Table of volume per atom, effective hole mass and effective electron mass for crystals that contain zinc

For 16 crystals that contain zinc, the volume per atom, effective hole mass and effective electron mass were calculated with PBE, using VASP 6.6.1. The table collects the results.

| crystal | structure | volume per atom (Å³) | hole mass (mₑ) | electron mass (mₑ) |
|---|---|---|---|---|
| Ca8ZnCdO10 | R-3m | 13.66 | 1.163 | 0.8 |
| ZnAg2SiS4 | I-42m | 21.27 | 1.077 | 0.2 |
| Zn2CdS3 | P3m1 | 22.10 | 0.397 | 0.1 |
| Mg4ZnO5 | I4/mmm | 9.71 | 0.859 | 0.3 |
| MgZn3Cd2O6 | R3 | 13.79 | 0.435 | 0.1 |
| Mg3Zn3N4 | P2/m | 12.41 | 0.358 | 0.2 |
| MgZn4Se2S3 | R3m | 22.11 | 0.386 | 0.1 |
| Zn3HgSe2S2 | Cm | 23.47 | 0.255 | 0.1 |
| Mg2ZnBeTe4 | R3m | 30.15 | 0.340 | 0.1 |
| ZnCdSn2O4 | P4mm | 17.73 | 0.508 | 0.2 |
| MgZn7S8 | P3m1 | 20.55 | 0.465 | 0.2 |
| Zn5CdS6 | P3m1 | 21.11 | 0.567 | 0.2 |
| Sc2ZnO4 | R3m | 12.61 | 1.033 | 0.8 |
| ZnCdSeS | Pm | 24.73 | 0.245 | 0.1 |
| MgZn3O4 | Cm | 12.34 | 0.661 | 0.2 |
| MgZn6CdO8 | Pm | 12.91 | 0.550 | 0.1 |

The effective electron mass and the volume per atom tend to move in opposite directions: a larger effective electron mass usually comes with a smaller volume per atom. The tendency does not hold for ZnAg2SiS4 and MgZn6CdO8. The effective electron mass of ZnAg2SiS4 is larger (0.2 mₑ against 0.1 mₑ), but its volume per atom is larger (21.27 Å³ against 12.91 Å³).

Volumes from PBE tend to be slightly too large, which makes the densities slightly too low.